The table lists 8 point defects in crystals that contain oxygen. For each one it gives the maximum atomic spin moment and maximum gap near the Fermi level. All values were calculated with PBE0 in the unnamed plane-wave code. The structures themselves were not relaxed here. That was done before, with r2SCAN.

```
crystal          crystal structure                                      defect  max. spin moment of an atom (μB)  max. gap near the Fermi level (eV)
MgZn5O6                         Cm                                    6.67% Fe                              3.28                               1.742
InBO3                         R-3c                In vacancy, cell of 39 atoms                              0.25                               3.629
ThGeO4                    I4_1/amd                  La-doped, cell of 36 atoms                              0.13                               5.405
BaO2                          Pnma                   F-doped, cell of 24 atoms                              0.34                               3.567
YScSi2O7                        C2                  Bi-doped, cell of 33 atoms                              0.37                               3.012
WMoO6                         P4cc                   N-doped, cell of 32 atoms                              0.64                               1.220
Li4Nb3Mn3Te2O16                 Cm  Li vacancy (site 2 of 4), cell of 27 atoms                              4.19                               2.769
YAlO3                          R32            Y interstitial, cell of 41 atoms                              0.13                               3.095
```

As a rule, the maximum atomic spin moment goes down as the maximum gap near the Fermi level goes up. It is a tendency, not a law. The tendency does not hold for the Li vacancy in Li4Nb3Mn3Te2O16 and N-doped WMoO6. With 2.769 eV against 1.220 eV, the Li vacancy in Li4Nb3Mn3Te2O16 has the larger maximum gap near the Fermi level, but with 4.19 μB against 0.64 μB, its maximum atomic spin moment is larger.